Crystals of space group P-3m1 that contain nitrogen: effective hole mass, lattice parameter a, band gap and effective electron mass from calculation

We calculated the effective hole mass, lattice parameter a, band gap and effective electron mass of 6 crystals of space group P-3m1 that contain nitrogen using r2SCAN as implemented in the unnamed code. The table below collects the values.

\begin{tabular}{lrrrr}
\hline
crystal & hole mass (mₑ) & a (Å) & band gap (eV) & electron mass (mₑ) \\
\hline
CdHgC2N4 & 1.54 & 3.6024 & 1.4 & 1.068 \\
Hf2GeN4 & 0.90 & 3.5353 & 0.8 & 0.301 \\
Sc2GaN3 & 0.73 & 3.1359 & 1.2 & 0.419 \\
GaInN2 & 0.63 & 3.5866 & 0.8 & 0.106 \\
Sc5GaN6 & 0.59 & 3.1588 & 0.7 & 0.330 \\
YSc2N3 & 0.36 & 3.2780 & 0.4 & 0.222 \\
\hline
\end{tabular}

The band gap ranged from 0.4 eV for YSc2N3 to 1.4 eV for CdHgC2N4. Broadly, the crystals with the larger band gaps were also those with the larger effective hole masses. One exception was Sc2GaN3 compared with Hf2GeN4. Its band gap was larger, at 1.2 eV versus 0.8 eV, but its effective hole mass, at 0.73 mₑ, was smaller than the 0.90 mₑ of Hf2GeN4.